We calculated the band gap, volume per atom, density and formation energy of 15 crystals that contain aluminium with LDA, using CP2K, and collect the results here.

```
crystal      structure  band gap (eV)  volume per atom (Å³)  density (g/cm³)  formation energy (eV/atom)
AlGa2BSb4          R3m          0.000                 25.31            5.447                      0.0917
AlGa3Bi3N         Pmm2          0.000                 24.11            7.551                      0.0444
AlB3As2N2         Pmm2          0.324                 12.99            3.792                     -0.1317
AlInSbAs          Pmm2          0.267                 27.76            5.062                     -0.2187
Al2CuAgTe4       I-42m          0.592                 27.87            5.479                     -0.3057
Al3GaSb2AsP         Pm          0.755                 24.43            4.249                     -0.3119
Al6Sb3As2P          Pm          0.646                 24.75            3.958                     -0.3362
Al5In3As8         Amm2          0.976                 24.14            4.638                     -0.3798
TiAl2         I4_1/amd          0.000                 14.99            3.760                     -0.4796
Al2InP2N         I-4m2          0.281                 17.33            3.908                     -0.5730
AlPS4            P-42c          2.210                 22.38            2.303                     -0.6966
Al3GaSe6            Cm          1.066                 21.42            4.841                     -0.7477
Sc2Al2GaN5        Imm2          2.463                 11.77            4.002                     -1.6092
MgAlGa3CdO8        R3m          2.575                 10.58            5.617                     -2.3321
LaAlO3            R-3c          3.767                 10.55            6.731                     -3.6611
```

- The volume per atom is largest for Al2CuAgTe4, with 27.87 Å³, and smallest for LaAlO3, with 10.55 Å³.
- On the whole, a higher formation energy goes with a larger volume per atom, but not in every case.
- Compare AlB3As2N2 and Al5In3As8. The formation energy is higher for AlB3As2N2 (-0.1317 eV/atom against -0.3798 eV/atom), but the volume per atom of AlB3As2N2 is smaller (12.99 Å³ against 24.14 Å³), contrary to the trend.
- If we split the table, the 4 crystals that contain antimony come to a mean volume per atom of 25.56 Å³, compared with 18.01 Å³ for the remaining ones.

Band gaps from LDA are usually on the small side compared with measured values.